For 16 crystals of space group Cmcm, the volume per atom and band gap were calculated with PBE. The calculations were run in the unnamed code, and the results are collected in the table below. Mean atomic masses are taken from the formula of each crystal.

| crystal | mean atomic mass (u) | volume per atom (Å³) | band gap (eV) |
|---|---|---|---|
| NiB | 35 | 8.091 | 0.0 |
| TaAgS3 | 77 | 18.887 | 0.0 |
| ZrCu | 77 | 17.634 | 0.0 |
| Ti3Co2Si3 | 43 | 13.664 | 0.0 |
| Ca2InN | 52 | 22.381 | 0.0 |
| FePd6Pt | 111 | 15.070 | 0.0 |
| La3Sn4 | 127 | 31.449 | 0.0 |
| Li2AgF5 | 27 | 14.475 | 0.4 |
| CoSO4 | 26 | 11.636 | 0.5 |
| CsLaZnTe3 | 120 | 40.535 | 1.6 |
| CsCu2Cl3 | 61 | 28.606 | 1.9 |
| MgGe2O5 | 31 | 11.044 | 2.2 |
| TlPbI3 | 158 | 43.617 | 2.2 |
| Te6Br2O11 | 58 | 18.044 | 2.5 |
| SrHfO3 | 63 | 13.988 | 4.0 |
| KTaO3 | 54 | 20.511 | 4.1 |

The table shows a tendency for the mean atomic mass to grow as the volume per atom grows. Ca2InN and FePd6Pt run against this tendency. Ca2InN has the larger volume per atom (22.381 Å³ against 15.070 Å³), yet its mean atomic mass is lower (52 u against 111 u). The tendency is broken once more by KTaO3 in comparison with ZrCu. Of the two, KTaO3 shows the larger volume per atom, 20.511 Å³ as opposed to 17.634 Å³. Its mean atomic mass of 54 u is lower than that of ZrCu, which is 77 u. The volume per atom ranges from 8.091 Å³ for NiB to 43.617 Å³ for TlPbI3.